The following table holds calculated values. It gives the minimum direct gaps for 11 crystals of four elements. The calculations used PBEsol in Quantum ESPRESSO 7.5. The structures used here were not relaxed with the same method. Their relaxation had been done with PBE. The mean atomic mass is not a result of the calculations. It follows from the formula of each crystal.

```
crystal     structure  mean atomic mass (u)  minimum direct gap (eV)
ScAl2BN4         P3m1                 20.72                     2.30
YSc2Al2N5         R3m                 30.28                     1.25
Li2TaVO6           R3                 34.18                     2.82
AlGa2InO6          R3                 37.72                     2.46
SrHfAl2O6         R32                 41.61                     3.72
Al5B2As5P2        R3m                 42.36                     0.37
BaHfAl2O6      P4/mmm                 46.58                     2.48
Al3SbAsP           Cm                 51.43                     0.57
Mg3TeSeS         P3m1                 51.92                     1.31
Ba2TiSnO6      P4/mmm                 53.72                     1.87
BaSrHf2O6        Imm2                 67.79                     3.92
```

In this table, the mean atomic mass and the minimum direct gap show no clear relation.